### Calculated minimum direct gap and volume per atom of crystals that contain magnesium

For 11 crystals that contain magnesium, we report the minimum direct gap and volume per atom as obtained from calculations with TPSS, run in VASP 6.6.1. Unlike the other columns, the mean atomic mass is not calculated in these runs. It is derived from the formula alone.

```
crystal           structure  minimum direct gap (eV)  mean atomic mass (u)  volume per atom (Å³)
MgZrO3     cubic perovskite                    1.183                 32.71                 13.78
MgZnTe2                P3m1                    1.439                 86.22                 31.71
Mg2SnO4              spinel                    1.991                 33.05                 11.50
MgSn2TeO6             Fm-3m                    2.251                 48.53                 12.55
MgGeO3                 Cmcm                    2.624                 28.99                  9.40
Mg2GeO4              spinel                    3.347                 26.46                 10.17
Mg4Ta2O9              P-3c1                    4.310                 40.21                 10.95
Mg2TiO4              spinel                    4.505                 22.92                 10.70
MgBe2N2               P-3m1                    4.958                 14.07                  7.72
Mg2SiO4              spinel                    5.019                 20.10                  9.51
MgAl2O4              spinel                    5.356                 20.32                  9.60
```

Looking at the volume per atom and the mean atomic mass side by side, the two tend to increase together: a larger volume per atom mostly comes with a higher mean atomic mass. Set against Mg4Ta2O9, MgZrO3 breaks the pattern: with 13.78 Å³ its volume per atom is larger than the 10.95 Å³ of Mg4Ta2O9, but with 32.71 u its mean atomic mass is lower than the 40.21 u of Mg4Ta2O9. Another case of this kind involves Mg2TiO4 and MgGeO3. With 10.70 Å³, the volume per atom of Mg2TiO4 is larger than the 9.40 Å³ found for MgGeO3, and yet the mean atomic mass of Mg2TiO4 (22.92 u) is lower than that of MgGeO3 (28.99 u). The volume per atom increases throughout the series Mg2SiO4 9.51 Å³, Mg2GeO4 10.17 Å³, Mg2SnO4 11.50 Å³, in which only one element changes, going down its group. The volume per atom is largest for MgZnTe2, with 31.71 Å³, and smallest for MgBe2N2, with 7.72 Å³.